### Reading a table of outward shift of the neighbours, maximum shift of a host atom and defect formation energy for point defects in crystals that contain selenium

We calculated the outward shift of the neighbours, maximum shift of a host atom and defect formation energy of 10 point defects in crystals that contain selenium with SevenNet-l3i5, running the calculations in SevenNet 0.13.0. The table gathers the results.

| crystal | crystal structure | defect | mean outward shift of neighbours (Å) | max. shift of a host atom (Å) | defect formation energy (eV) |
|---|---|---|---|---|---|
| WSeS | – | S-on-Se antisite, sheet, cell of 36 atoms | 0.00 | 0.035 | -0.40 |
| Cd2SeS | P3m1 | S-on-Se antisite (site 2 of 2), cell of 32 atoms | -0.09 | 0.119 | -0.05 |
| CdHgSeS | R3m | S-on-Se antisite, cell of 28 atoms | -0.09 | 0.090 | 0.00 |
| Pb2SeS | P4/nmm | S-on-Se antisite, cell of 32 atoms | -0.05 | 0.049 | 0.05 |
| InAgSe2 | I-42d | Ag vacancy, cell of 31 atoms | -0.16 | 0.174 | 0.65 |
| Sb2TeSe2 | – | Sb vacancy, sheet, cell of 34 atoms | 0.07 | 0.220 | 0.80 |
| Cd4Te3Se | R3m | Te vacancy, −3% biaxial strain in the (111) plane, cell of 31 atoms | -0.46 | 0.982 | 1.17 |
| Pb3Te2Se | P-3m1 | Pb-on-Te antisite, cell of 24 atoms | 0.01 | 0.062 | 1.69 |
| CdHgTeSe | Pmm2 | Se vacancy, cell of 31 atoms | -0.30 | 1.097 | 1.92 |
| TaNb3Se8 | P2/m | Se vacancy (site 4 of 4), cell of 23 atoms | 0.36 | 0.392 | 2.56 |

For maximum shift of a host atom, the table runs from 0.035 Å for the S-on-Se antisite in WSeS up to 1.097 Å for the Se vacancy in CdHgTeSe. In this table, defect formation energy and maximum shift of a host atom tend to move in the same direction, with a higher defect formation energy in most cases pairing with a larger maximum shift of a host atom. The trend breaks for the Pb-on-Te antisite in Pb3Te2Se and the Ag vacancy in InAgSe2: the Pb-on-Te antisite in Pb3Te2Se has a higher defect formation energy (1.69 eV, against 0.65 eV for the Ag vacancy in InAgSe2), but the maximum shift of a host atom of the Pb-on-Te antisite in Pb3Te2Se is smaller, at 0.062 Å against 0.174 Å. These are neutral defects. Their energies are for exchanging atoms with the pure elements.